Crystals that contain tin and their calculated volume per atom and density

This table gives the volume per atom and density of 7 crystals that contain tin, as obtained from PBE calculations carried out in the unnamed code. Unlike the other columns, the mean atomic mass does not come from the calculations but simply from the formula.

| crystal | volume per atom (Å³) | mean atomic mass (u) | density (g/cm³) |
|---|---|---|---|
| SnO2 (P6_222) | 23.2 | 50.2 | 3.592 |
| Tl2SnF6 (P-3m1) | 18.4 | 71.3 | 6.426 |
| Sn4Se3S5 (R3m) | 25.9 | 72.7 | 4.667 |
| Ge3Sn (Cm) | 26.9 | 84.1 | 5.194 |
| SiGeSn2 (R3m) | 29.0 | 84.5 | 4.849 |
| Cu2HgSnSe4 (I-42m) | 25.6 | 95.3 | 6.190 |
| Sn6As3I2Cl (C2/m) | 30.5 | 102.2 | 5.559 |

The largest volume per atom in the table belongs to Sn6As3I2Cl, with 30.5 Å³, and the smallest volume per atom to Tl2SnF6, with 18.4 Å³. Looking down the table, one sees that the volume per atom mostly follows the mean atomic mass: crystals with a higher mean atomic mass usually have a larger volume per atom. The trend does not hold for Cu2HgSnSe4 and Ge3Sn. Although Cu2HgSnSe4 has the higher mean atomic mass of the two (95.3 u against 84.1 u), its volume per atom is smaller than that of Ge3Sn (25.6 Å³ against 26.9 Å³). Tl2SnF6 and Sn4Se3S5 have nearly the same mean atomic mass (71.3 u and 72.7 u), but their volume per atom differs clearly: 18.4 Å³ for Tl2SnF6 and 25.9 Å³ for Sn4Se3S5.

PBE usually gives volumes slightly larger than measured ones, and so densities that are slightly too low.